**The effective electron mass and formation energy of crystals of four elements**

For 10 crystals of four elements, we calculated the effective electron mass and formation energy with LDA, using VASP. The results are collected in the table that follows. Unlike the other columns, the mean atomic mass requires no calculation of the crystal. The formula alone fixes it.

```
crystal       structure  electron mass (mₑ)  formation energy (eV/atom)  mean atomic mass (u)
AlGa2In2As5          Cm               0.026                       -0.29                    77
Al3InSb2As2        Fmm2               0.088                       -0.23                    74
Mg5Zn3Te2Se6         P1               0.154                       -0.92                    65
YScAl2O6          I-42m               1.006                       -3.66                    28
Si3GeSe4S4           P1               0.644                       -0.48                    50
Sc3AlInN5          Imm2               0.311                       -1.62                    35
CaHf2SnO6          Amm2               0.863                       -3.29                    61
SiGe2SnO8          Immm               0.271                       -2.27                    35
Li2NbSbO6           R-3               0.764                       -2.50                    32
La2ScGaO6           R-3               2.117                       -3.52                    49
```

- There is a general tendency in the table for a higher formation energy to go along with a smaller effective electron mass.
- The tendency does not hold everywhere. Compared with SiGe2SnO8, Si3GeSe4S4 has a higher formation energy (-0.48 eV/atom against -2.27 eV/atom) but a larger effective electron mass (0.644 mₑ against 0.271 mₑ).
- The 5 crystals that contain oxygen have a mean formation energy of -3.05 eV/atom, while the rest average -0.71 eV/atom.